**Films with (11-20) faces compared by ionisation energy, mean nearest-neighbour distance, surface energy and minimum direct gap**

For 8 films with (11-20) faces, the ionisation energy, mean nearest-neighbour distance, surface energy and minimum direct gap shown below come from calculations with vdW-DF-cx, run in SIESTA.

```
crystal           crystal structure    film  ionisation energy (eV)  mean nearest-neighbour distance (Å)  surface energy (J/m²)  minimum direct gap (eV)
SrCd2SbP(11-20)                P3m1   9.0 Å                    3.95                                 2.77                   0.72                     0.57
Al2CuAgO4(11-20)              P-6m2   4.4 Å                    4.78                                 1.85                   1.88                     1.02
InCuO2(11-20)                   R3m   3.5 Å                    5.13                                 1.96                   0.91                     0.95
GaInTe2(11-20)                 R-3m   4.3 Å                    5.34                                 2.90                   0.33                     0.66
KCaCO3F(11-20)                P-6m2  10.3 Å                    5.69                                 1.78                   0.63                     4.39
InGaZnO4(11-20)                 R3m   4.9 Å                    5.74                                 1.96                   1.44                     1.09
LiAgCl2(11-20)                  R3m   4.0 Å                    6.52                                 2.44                   0.23                     3.51
LiCl(11-20)                wurtzite   7.9 Å                    7.49                                 2.36                   0.35                     5.96
```

As a rule, ionisation energy and minimum direct gap rise together in this table. GaInTe2(11-20) and Al2CuAgO4(11-20) go against this tendency. GaInTe2(11-20) has the higher ionisation energy (5.34 eV against 4.78 eV), yet its minimum direct gap is smaller than that of Al2CuAgO4(11-20): 0.66 eV compared with 1.02 eV. Take KCaCO3F(11-20) and InGaZnO4(11-20). Their ionisation energies almost coincide at 5.69 eV and 5.74 eV, but their minimum direct gaps, 4.39 eV and 1.09 eV, are clearly apart.